### Crystals that contain bismuth: densities of states near the Fermi level

Here we look at 16 crystals that contain bismuth. Their densities of states near the Fermi level were calculated with LDA in GPAW 26.7.0 and are given in the table. The calculations start from structures that had already been relaxed with PBE. The column with the mean atomic mass needs no calculation, since the formula fixes it.

| crystal | mean atomic mass (u) | DOS within 0.2 eV of the Fermi level (states/eV per atom) |
|---|---|---|
| AlGa2BiP4 (Pm) | 62.41 | 0.10 |
| Ba2NbBiO6 (P4/mmm) | 67.25 | 0.11 |
| LaTiBi2O6 (R3) | 70.07 | 0.22 |
| Sc6BiSb (P-6m2) | 75.06 | 1.44 |
| Ti6BiSb (P-6m2) | 77.24 | 1.52 |
| InBiSeO2 (I4mm) | 86.95 | 0.19 |
| GaBiTeO2 (I4mm) | 87.66 | 0.22 |
| AlCo2Ag2Bi (P3m1) | 94.93 | 1.18 |
| VBiSe4 (Cm) | 95.97 | 0.46 |
| InBiTeO2 (I4mm) | 96.68 | 0.20 |
| Bi4P3Cl3 (Cm) | 103.52 | 0.27 |
| TaBiSe4 (Cm) | 117.64 | 0.30 |
| AlGa3Bi4 (P-43m) | 134.01 | 0.09 |
| BiSbTe3 (Immm) | 142.71 | 0.68 |
| Rb2Bi3 (Fmmm) | 159.58 | 0.33 |
| AgBi3 (Cu3Au type) | 183.70 | 0.76 |

The highest density of states near the Fermi level belongs to Ti6BiSb (1.52 states/eV per atom). The lowest density of states near the Fermi level belongs to AlGa3Bi4 (0.09 states/eV per atom). Knowing the mean atomic mass of a crystal here tells us little about its density of states near the Fermi level.